## Results for silicon vacancies: gap between filled and empty levels and maximum atomic spin moment

Calculated gap between filled and empty levels and maximum atomic spin moment (method HSE06@PBE, code GPAW) are tabulated for 10 silicon vacancies. Before these calculations, all structures were relaxed with PBEsol.

| crystal | crystal structure | defect | gap between filled and empty levels (eV) | max. spin moment of an atom (μB) |
|---|---|---|---|---|
| HfSiO4 | F-43m | Si vacancy, cell of 23 atoms | 1.306 | 0.70 |
| Zn2SiO4 | I-42d | Si vacancy, cell of 27 atoms | 1.738 | 0.47 |
| Si3GeO8 | C2 | Si vacancy (site 1 of 2), cell of 23 atoms | 2.056 | 0.56 |
| Si2GeO6 | C2 | Si vacancy, cell of 35 atoms | 1.983 | 0.61 |
| Y2Si2O7 | C2/m | Si vacancy, cell of 32 atoms | 2.064 | 0.60 |
| Si2CN4 | Aea2 | Si vacancy, cell of 27 atoms | 0.284 | 0.30 |
| SiO2 | C222_1 | Si vacancy, cell of 35 atoms | 1.997 | 0.52 |
| HfSi2GeO8 | I-4 | Si vacancy (site 1 of 2), cell of 23 atoms | 2.149 | 0.42 |
| SiGeO4 | Pc | Si vacancy, cell of 23 atoms | 2.606 | 0.59 |
| SiGeN2O | P2_1 | Si vacancy, cell of 29 atoms | 1.409 | 0.42 |

The gap between filled and empty levels ranges from 0.284 eV for the Si vacancy in Si2CN4 to 2.606 eV for the Si vacancy in SiGeO4. Gap between filled and empty levels and maximum atomic spin moment show no consistent trend with respect to each other here. Averaged over the 5 crystals that contain germanium, the gap between filled and empty levels is 2.041 eV, against 1.478 eV for the rest.